The values in the table below are the band gaps of 8 crystals that contain selenium, calculated with PBE0@PBE using GPAW 26.7.0. Before these calculations, the structures were relaxed with PBE+D3(BJ). Unlike the other columns, the mean atomic mass was not calculated but simply taken from the formula.

| crystal | mean atomic mass (u) | band gap (eV) |
|---|---|---|
| Al2SeS (R3m) | 41.25 | 2.6 |
| Al4Te2SeS (P3m1) | 59.27 | 2.2 |
| Hf3Se2S4 (C2/m) | 91.29 | 2.1 |
| Zr4Se3S5 (Cm) | 63.51 | 1.9 |
| Y2Bi2Te3Se3 (Cm) | 121.55 | 1.9 |
| W2Se3S (P2/m) | 106.11 | 1.9 |
| Ga3TeSe2 (Cm) | 82.45 | 1.8 |
| HfSe2 (CdI2 type) | 112.14 | 1.7 |

The band gap tends to move opposite to the mean atomic mass, in the sense that crystals whose mean atomic mass is higher mostly have a smaller band gap. Hf3Se2S4 and Zr4Se3S5 go against the trend. With a mean atomic mass of 91.29 u, Hf3Se2S4 lies above Zr4Se3S5 at 63.51 u, while its band gap is larger, at 2.1 eV against 1.9 eV.

The 5 crystals that contain sulfur have a mean band gap of 2.1 eV, while the others average 1.8 eV. The largest band gap belongs to Al2SeS and the smallest band gap belongs to HfSe2, with values of 2.6 eV and 1.7 eV.